**The change in volume per atom and distance to the site's neighbours of point defects in crystals that contain tellurium**

Using r2SCAN as implemented in the unnamed code, the change in volume per atom and distance to the site's neighbours were computed for 6 point defects in crystals that contain tellurium. The table summarizes these values.

| crystal | crystal structure | defect | change in volume (%) | mean distance to neighbours (Å) |
|---|---|---|---|---|
| Ge3SnTe3Se | Pm | Cu-doped, cell of 32 atoms | -1.30 | 3.0514 |
| PdTe | NiAs type | Br-doped, cell of 48 atoms | -0.05 | 2.8855 |
| ZnTe | zinc blende | Co-doped, cell of 54 atoms | -0.24 | 2.6042 |
| HgTe | zinc blende | P-doped, cell of 32 atoms | 0.18 | 2.7500 |
| SnPb4TeSe4 | Cm | Al-doped, cell of 30 atoms | -2.16 | 2.6742 |
| Nb3Te | Pm-3n | P-doped, cell of 32 atoms | -1.49 | 2.8620 |

Of all the entries, Al-doped SnPb4TeSe4 shows the smallest change in volume per atom and P-doped HgTe the largest, with values of -2.16 % and 0.18 % respectively. No clear connection between the change in volume per atom and the distance to the site's neighbours can be seen among these crystals.